What follows is a table of 6 point defects in crystals that contain sulfur, each given with its gap between filled and empty levels and pair interaction energy. None of these figures was measured: they come from calculations with r2SCAN, carried out in the unnamed code.

| crystal | crystal structure | defect | gap between filled and empty levels (eV) | pair interaction energy, negative for attraction (eV) |
|---|---|---|---|---|
| PtS | P4_2/m | far pair of Sb dopants, cell of 32 atoms | 0.000 | 0.638 |
| Li3NbS4 | P-43m | far pair of Cu dopants, cell of 32 atoms | 2.244 | 0.122 |
| Zn2Cd2SeS3 | R3m | close pair of Mg dopants, cell of 48 atoms | 1.127 | 0.019 |
| In2SeS2 | I4_1md | middle pair of Po dopants, cell of 40 atoms | 1.752 | 0.014 |
| HfSn3S8 | R-3m | middle pair of P dopants, cell of 48 atoms | 0.522 | -0.062 |
| ZnS | P6_3mc | close pair of C dopants, cell of 32 atoms | 0.000 | -0.170 |

In this table, the pair interaction energy and the gap between filled and empty levels show no clear relation to each other.